# Crystals of space group Cmm2: calculated maximum atomic spin moment and formation energy

This table covers 6 crystals of space group Cmm2. The columns give maximum atomic spin moment and formation energy, calculated with LDA using Quantum ESPRESSO. The mean atomic mass is not a result of the calculations. It follows from the formula.

```
crystal	mean atomic mass (u)	max. spin moment of an atom (μB)	formation energy (eV/atom)
Al7CoCu4Ir4	79.4	1.631	-0.531
CaTaCo5Ni5	67.4	1.451	0.054
CaHfCo5Ni5	67.2	1.453	-0.060
CaZrCo5Ni5	60.0	1.458	-0.064
Ta2NbMoO8	56.6	0.407	-2.818
Hf2TiNbO8	52.1	0.296	-3.496
```

For the maximum atomic spin moment, Hf2TiNbO8 marks the low end of the table and Al7CoCu4Ir4 the high end. Crystals with a higher mean atomic mass mostly have a larger maximum atomic spin moment as well. The tendency does not hold for CaTaCo5Ni5 and CaZrCo5Ni5. CaTaCo5Ni5 has a higher mean atomic mass (67.4 u vs. 60.0 u). Its maximum atomic spin moment is nonetheless smaller (1.451 μB vs. 1.458 μB). The 3 crystals that contain calcium have a mean maximum atomic spin moment of 1.454 μB. The others average 0.778 μB.